### Table of surface energy, density of states near the Fermi level and work function for films with (001) faces

Calculated surface energy, density of states near the Fermi level and work function are given below for 11 films with (001) faces. All values were obtained with PBE using GPAW 26.7.0.

| crystal | crystal structure | film | surface energy (J/m²) | DOS within 0.2 eV of the Fermi level (states/eV per atom) | work function (eV) |
|---|---|---|---|---|---|
| PdSe2(001) | Pa-3 | 6.3 Å | 0.2 | 0.247 | 5.11 |
| NiSbS(001) | P2_13 | 8.9 Å | 0.4 | 0.471 | 4.58 |
| CuF2(001) | P2_1/c | 11.7 Å | 0.5 | 0.762 | 7.27 |
| Ni2SiGe(001) | P2_1 | 14.1 Å | 0.7 | 0.465 | 4.49 |
| Ga4Ni3(001) | C2/m | 13.9 Å | 1.1 | 0.504 | 4.35 |
| TiAl4(001) | Immm | 21.1 Å | 1.3 | 0.778 | 4.64 |
| NiSi(001) | Pnma | 8.5 Å | 1.9 | 0.528 | 4.54 |
| TiVSi4(001) | P2/c | 8.1 Å | 2.3 | 0.646 | 4.14 |
| HfSi(001) | Pnma | 5.2 Å | 2.3 | 0.927 | 4.15 |
| TiCoSi(001) | Pnma | 10.3 Å | 2.7 | 1.107 | 3.75 |
| Ir(001) | fcc | 11.6 Å | 2.8 | 0.998 | 5.54 |

The density of states near the Fermi level is highest for TiCoSi(001), at 1.107 states/eV per atom, and lowest for PdSe2(001), at 0.247 states/eV per atom. Crystals with a higher density of states near the Fermi level generally have a higher surface energy as well, though not without exception. CuF2(001) does not follow this pattern: its density of states near the Fermi level is higher than that of Ga4Ni3(001) (0.762 states/eV per atom against 0.504 states/eV per atom), yet its surface energy is lower (0.5 J/m² against 1.1 J/m²). Likewise, TiAl4(001) has a higher density of states near the Fermi level than TiVSi4(001) (0.778 states/eV per atom and 0.646 states/eV per atom respectively), although its surface energy, 1.3 J/m², is lower than the 2.3 J/m² found for TiVSi4(001). Among the 4 crystals that contain nickel, the density of states near the Fermi level averages 0.492 states/eV per atom. Among the remaining crystals it averages 0.781 states/eV per atom.